## Computed shear modulus and Debye temperature of crystals that contain tungsten

This memo covers 10 crystals that contain tungsten. For each one the table gives shear modulus and Debye temperature, as calculated with PBEsol in VASP.

| crystal | structure | shear modulus (GPa) | elastic Debye temperature (K) |
|---|---|---|---|
| Nb2WMo | Cmmm | 89.14 | 361.53 |
| KW3 | Fm-3m | 56.48 | 258.55 |
| ZrW2 | cubic Laves | 90.19 | 322.35 |
| WGe3O8 | Immm | 125.15 | 634.43 |
| Nb2WCN2 | Amm2 | 243.74 | 715.54 |
| Ni8WMo | P4/m | 103.08 | 454.41 |
| CrW3 | Fm-3m | 143.20 | 393.37 |
| V2W | cubic Laves | 100.53 | 412.03 |
| Ru3W | Cu3Au type | 188.28 | 495.72 |
| Ru3W | Pmmm | 168.94 | 470.92 |

Sorting by shear modulus mostly sorts by Debye temperature as well: crystals with a higher shear modulus generally show a higher Debye temperature. Compare CrW3 with Ni8WMo: CrW3 has the higher shear modulus, 143.20 GPa against 103.08 GPa, and still its Debye temperature is lower, 393.37 K against 454.41 K. Another exception is Ru3W (Pmmm) compared with WGe3O8. Ru3W (Pmmm) has the higher shear modulus (168.94 GPa against 125.15 GPa), yet its Debye temperature of 470.92 K is lower than the 634.43 K of WGe3O8. The highest Debye temperature in the table belongs to Nb2WCN2, at 715.54 K, and the lowest to KW3, at 258.55 K.